# Computed density and mean nearest-neighbour distance of selected crystals of two elements

The table below lists the density and mean nearest-neighbour distance of 13 crystals of two elements, as calculated with PW91 in GPAW. The mean atomic mass in the table is not a result of the calculations but follows directly from the chemical formula.

```json
[
  {"crystal": "K2S (antifluorite)", "density (g/cm³)": 1.79, "mean nearest-neighbour distance (Å)": 3.22, "mean atomic mass (u)": 36.8},
  {"crystal": "NaF (rock salt)", "density (g/cm³)": 2.73, "mean nearest-neighbour distance (Å)": 2.34, "mean atomic mass (u)": 21.0},
  {"crystal": "CsCl (rock salt)", "density (g/cm³)": 3.19, "mean nearest-neighbour distance (Å)": 3.53, "mean atomic mass (u)": 84.2},
  {"crystal": "ZnS (wurtzite)", "density (g/cm³)": 4.02, "mean nearest-neighbour distance (Å)": 2.35, "mean atomic mass (u)": 48.7},
  {"crystal": "Si2Sn (P6/mmm)", "density (g/cm³)": 4.69, "mean nearest-neighbour distance (Å)": 2.67, "mean atomic mass (u)": 58.3},
  {"crystal": "NiSi2 (fluorite)", "density (g/cm³)": 4.70, "mean nearest-neighbour distance (Å)": 2.36, "mean atomic mass (u)": 38.3},
  {"crystal": "ZnSe (zinc blende)", "density (g/cm³)": 5.11, "mean nearest-neighbour distance (Å)": 2.48, "mean atomic mass (u)": 72.2},
  {"crystal": "MgAg (CsCl type)", "density (g/cm³)": 5.94, "mean nearest-neighbour distance (Å)": 2.88, "mean atomic mass (u)": 66.1},
  {"crystal": "LaTe (rock salt)", "density (g/cm³)": 6.51, "mean nearest-neighbour distance (Å)": 3.24, "mean atomic mass (u)": 133.3},
  {"crystal": "FeNi (WC type)", "density (g/cm³)": 8.40, "mean nearest-neighbour distance (Å)": 2.52, "mean atomic mass (u)": 57.3},
  {"crystal": "CoCu (WC type)", "density (g/cm³)": 8.81, "mean nearest-neighbour distance (Å)": 2.50, "mean atomic mass (u)": 61.2},
  {"crystal": "PtSi (wurtzite)", "density (g/cm³)": 9.38, "mean nearest-neighbour distance (Å)": 2.35, "mean atomic mass (u)": 111.6},
  {"crystal": "Cu3Pt (Cu3Au type)", "density (g/cm³)": 12.27, "mean nearest-neighbour distance (Å)": 2.64, "mean atomic mass (u)": 96.4}
]
```

For most pairs of crystals in the table, the one with the higher density also has the higher mean atomic mass. FeNi and CsCl illustrate that the relation is not strict: FeNi has the higher density of the two (8.40 g/cm³ against 3.19 g/cm³), yet the lower mean atomic mass (57.3 u against 84.2 u). A larger volume per atom, 43.867 Å³ against 11.327 Å³, makes CsCl less dense than FeNi, although the atoms of CsCl are heavier on average. Among the crystals listed, Cu3Pt has the highest density, at 12.27 g/cm³, and K2S the lowest, at 1.79 g/cm³.